### Formation energy and lattice parameter a of crystals of space group P-3m1 that contain nitrogen: calculated values

The table lists the formation energy and lattice parameter a of 12 crystals of space group P-3m1 that contain nitrogen, as calculated with r2SCAN in VASP 6.6.1.

```
crystal    formation energy (eV/atom)  a (Å)
Ti2MoN3                         -1.40   2.98
Hf2TiCN2                        -1.72   3.17
Hf2SeN2                         -1.96   3.60
Hf4Ta2CN5                       -1.56   3.09
HfTi2CN2                        -1.70   3.11
WMo2N3                          -0.43   2.85
MgZn2N2                         -0.36   3.31
TaNb2CN2                        -0.98   3.13
LuYN2                           -2.06   3.41
Ti4Ru2CN                        -0.95   2.96
Ti8Al4CN3                       -1.18   3.00
Ca2NF                           -2.17   3.45
```

- For Hf2SeN2 a lattice parameter a of 3.60 Å was obtained, the largest in the set, and for WMo2N3 one of 2.85 Å, the smallest.
- Where the lattice parameter a is larger, the formation energy is mostly lower.
- One exception is given by MgZn2N2, whose lattice parameter a (3.31 Å) is larger than that of Ti2MoN3 (2.98 Å) while its formation energy (-0.36 eV/atom) is higher than that of Ti2MoN3 (-1.40 eV/atom).